### Crystals that contain indium and their volume per atom and density

Here are 13 crystals that contain indium. The columns show volume per atom and density. These are calculated values. The method is rev-vdW-DF2, and the program is CP2K. The mean atomic mass comes straight from the chemical formula. It is not part of the calculations.

```
crystal	structure	volume per atom (Å³)	density (g/cm³)	mean atomic mass (u)
NaInF4	R-3m	13.19	4.5	36
YIn3N4	Pm-3m	13.61	7.5	61
Y3InN4	Pm-3m	14.40	6.3	55
In2S3	R-3c	22.84	4.7	65
ScNb2InSe4S4	Cm	22.95	4.8	66
AlIn3Sb2N2	Cmm2	22.96	5.8	80
AlGaIn2As2P2	Pm	24.89	4.5	67
In2AsP	P-4m2	27.93	5.0	84
GaIn3As4	R3m	28.26	5.2	89
In3As2P	C222_1	28.57	5.1	88
GaInSbAs	Pmm2	29.94	5.3	95
GaIn2Bi2P	I-4m2	33.05	6.3	125
AlIn4Sb5	R3m	35.33	5.1	110
```

The top value of the volume per atom belongs to AlIn4Sb5: 35.33 Å³. The bottom value belongs to NaInF4: 13.19 Å³. The mean atomic mass and the volume per atom tend to rise together. A higher mean atomic mass usually comes with a larger volume per atom. Some crystals may not follow. YIn3N4 and Y3InN4 break this trend. YIn3N4 has the higher mean atomic mass of the two, 61 u against 55 u. Yet its volume per atom is smaller: 13.61 Å³ against 14.40 Å³. Group the crystals by whether they contain nitrogen. The 3 that do average 16.99 Å³ in volume per atom. The others average 26.70 Å³.